Comparing volume per atom and minimum direct gap across crystals that contain titanium

For 8 crystals that contain titanium, the volume per atom and minimum direct gap were calculated with PBE. The calculations were done in SIESTA 5.4.2. The table shows the results.

```
crystal             volume per atom (Å³)  minimum direct gap (eV)
BaCaTi2O6 (P4/mmm)                  12.4                     2.01
ZrTi3O8 (I-42m)                     10.5                     2.54
ZrHf2TiO8 (P2)                      13.8                     2.96
ZrTiPb2O6 (I4mm)                    13.9                     2.61
NaLaTi2O6 (I-42m)                   11.8                     2.01
Li2TiO3 (C2/c)                       8.9                     2.47
ZrTiSe4 (P2_1/m)                    22.4                     0.33
TiSnO4 (Pnc2)                       11.7                     2.59
```

There is no obvious pattern linking the minimum direct gap to the volume per atom in these data. I split the table into two groups. The 4 crystals that contain zirconium have a mean volume per atom of 15.2 Å³. For the rest, the mean is 11.2 Å³. The volume per atom ranges from 8.9 Å³ for Li2TiO3 to 22.4 Å³ for ZrTiSe4.